### Poisson's ratio, elastic constant C12 and maximum zone-centre phonon frequency without LO shift of crystals of space group P-6m2

What follows is a table of 15 crystals of space group P-6m2 together with their Poisson's ratio, elastic constant C12 and maximum zone-centre phonon frequency without LO shift, each value calculated with MACE-MPA-0 in MACE.

```
crystal,Poisson's ratio,C12 (GPa),"max. phonon at Γ, no LO shift (cm⁻¹)"
Ag2AuSn,0.4097,59,137.27
Mg3BiAs2P,0.3899,52,396.08
Ti3Fe3Sn2,0.3759,65,183.40
La2FeBiO6,0.3521,115,664.64
Y4P2S3,0.3388,66,358.62
Ge3Pb,0.3375,37,245.74
Y2Te2Se,0.3283,47,235.91
ErCo4Si,0.3279,114,376.29
InNi3Bi,0.3269,96,216.56
Li6CS,0.3122,52,502.08
WMo3N4,0.2893,308,620.84
WMo2N3,0.2882,327,643.38
ZrHf7N8,0.2640,160,586.66
NdGaGe,0.2325,49,250.62
Hf6AlSiC4,0.2316,105,589.35
```

For most pairs of crystals in the table, the one whose maximum zone-centre phonon frequency without LO shift is higher also has the higher elastic constant C12. The comparison between Mg3BiAs2P and InNi3Bi departs from this pattern, since Mg3BiAs2P has the higher maximum zone-centre phonon frequency without LO shift, 396.08 cm⁻¹ against 216.56 cm⁻¹, while its elastic constant C12 is lower, 52 GPa against 96 GPa.